# Calculated values of formation energy and lattice parameter a for crystals of space group P-62m that contain silicon

In the following table you will find 7 crystals of space group P-62m that contain silicon together with their formation energy and lattice parameter a. All of these numbers were calculated with PBEsol in VASP.

```
crystal   formation energy (eV/atom)  a (Å)
TiCoSi                         −0.86   5.96
Ti6Si2B                        −0.71   6.73
Pt6Si2Sn                       −0.49   6.85
Pt6Si2Ge                       −0.56   6.62
ZrWSi                          −0.59   7.02
ScCuSi                         −0.72   6.33
Pt6Si2Pb                       −0.32   6.93
```

Crystals with a larger lattice parameter a mostly have a higher formation energy as well. ZrWSi and Pt6Si2Sn go against this: with 7.02 Å against 6.85 Å, ZrWSi has the larger lattice parameter a, while its formation energy (−0.59 eV/atom) is lower than that of Pt6Si2Sn (−0.49 eV/atom). I find the largest lattice parameter a for ZrWSi, 7.02 Å, and the smallest for TiCoSi, 5.96 Å. The series Pt6Si2Ge 6.62 Å, Pt6Si2Sn 6.85 Å, Pt6Si2Pb 6.93 Å differs in a single element, taken from successive rows of one group, and the lattice parameter a grows from each member to the next.